Calculated maximum atomic spin moment and density of states near the Fermi level of crystals that contain rhenium

This table collects 7 crystals that contain rhenium together with their maximum atomic spin moment and density of states near the Fermi level. The values come from calculations with LDA, run in GPAW with local orbitals. A different method, rev-vdW-DF2, was used earlier to relax the crystal structures. Unlike the other columns, the mean atomic mass is not calculated from the crystal structure but from the formula alone.

| crystal | structure | max. spin moment of an atom (μB) | mean atomic mass (u) | DOS within 0.2 eV of the Fermi level (states/eV per atom) |
|---|---|---|---|---|
| ReTe2 | CdI2 type | 0.800 | 147.14 | 0.877 |
| HfReTe4 | P3m1 | 0.750 | 145.85 | 0.674 |
| NbReTe4 | P3m1 | 0.667 | 131.59 | 0.793 |
| TaReSe2S2 | P-6m2 | 0.194 | 98.20 | 0.768 |
| ReSnSe4 | P2/m | 0.002 | 103.47 | 0.855 |
| ReMoSe4 | P-6m2 | 0.001 | 99.67 | 0.619 |
| ReWSe4 | P-6m2 | 0.001 | 114.32 | 0.624 |

On average, the maximum atomic spin moment is 0.050 μB for the 4 crystals that contain selenium and 0.739 μB for the remaining ones. As a general tendency, the mean atomic mass is higher where the maximum atomic spin moment is larger. The trend is not followed by TaReSe2S2 and ReWSe4. The maximum atomic spin moment of TaReSe2S2 is larger (0.194 μB, against 0.001 μB for ReWSe4), while the mean atomic mass of TaReSe2S2, at 98.20 u, is lower than the 114.32 u of ReWSe4.